## Mean nearest-neighbour distance, minimum direct gap, isotopically pure lattice thermal conductivity at 300 K and formation energy for crystals of space group R-3m

Each row is one of 9 crystals of space group R-3m. The columns hold mean nearest-neighbour distance, minimum direct gap, isotopically pure lattice thermal conductivity at 300 K and formation energy. The values come from PBEsol calculations run in VASP.

```
crystal    mean nearest-neighbour distance (Å)  minimum direct gap (eV)  lattice thermal conductivity at 300 K, single isotopes (W/(m K))  formation energy (eV/atom)
K4BeAs2                                  2.800                     0.95                                                                 1                       -0.38
YTlSe2                                   2.951                     1.74                                                                 2                       -1.37
KBiTe2                                   3.228                     1.26                                                                 2                       -0.60
CsInS2                                   2.849                     1.96                                                                 2                       -0.90
Ba2AgClO2                                2.393                     2.71                                                                 3                       -2.11
AlIn3N4                                  2.233                     0.86                                                                 6                       -0.15
InAgO2                                   2.090                     1.00                                                                19                       -1.11
B6As                                     1.782                     2.66                                                               142                       -0.17
B6P                                      1.762                     2.42                                                               217                       -0.29
```

The isotopically pure lattice thermal conductivity at 300 K ranges from 1 W/(m K) for K4BeAs2 to 217 W/(m K) for B6P. A larger mean nearest-neighbour distance tends to go with a lower isotopically pure lattice thermal conductivity at 300 K. Compare YTlSe2 with K4BeAs2. The mean nearest-neighbour distance of YTlSe2, 2.951 Å, is larger than the 2.800 Å of K4BeAs2. The isotopically pure lattice thermal conductivity at 300 K of YTlSe2, 2 W/(m K), is higher than the 1 W/(m K) of K4BeAs2. This goes against the tendency.